**Results for lithium interstitials: maximum shift of a host atom and maximum gap near the Fermi level**

For 8 lithium interstitials, the table gives the maximum shift of a host atom and maximum gap near the Fermi level as calculated with PBE in VASP.

| crystal | crystal structure | defect | max. shift of a host atom (Å) | max. gap near the Fermi level (eV) |
|---|---|---|---|---|
| Cu2O | Cmme | Li interstitial, +2.4% biaxial strain in the (110) plane, cell of 25 atoms | 0.4 | 0.41 |
| Se | P3_121 | Li interstitial, cell of 28 atoms | 0.3 | 0.96 |
| CdZnS2 | R3m | Li interstitial, cell of 29 atoms | 0.1 | 1.30 |
| BaNb2V2O11 | R-3m | Li interstitial, cell of 33 atoms | 0.1 | 2.04 |
| SiC | wurtzite | Li interstitial, cell of 37 atoms | 0.1 | 2.19 |
| AlGa2InO6 | R3 | Li interstitial, cell of 41 atoms | 0.3 | 2.38 |
| TiO2 | Pnma | Li interstitial, cell of 25 atoms | 0.3 | 2.96 |
| Li3PO4 | Pmn2_1 | Li interstitial, cell of 33 atoms | 1.5 | 5.75 |

The maximum gap near the Fermi level ranges from 0.41 eV for the Li interstitial in Cu2O to 5.75 eV for the Li interstitial in Li3PO4. The maximum gap near the Fermi level does not follow the maximum shift of a host atom in any recognisable way within this table.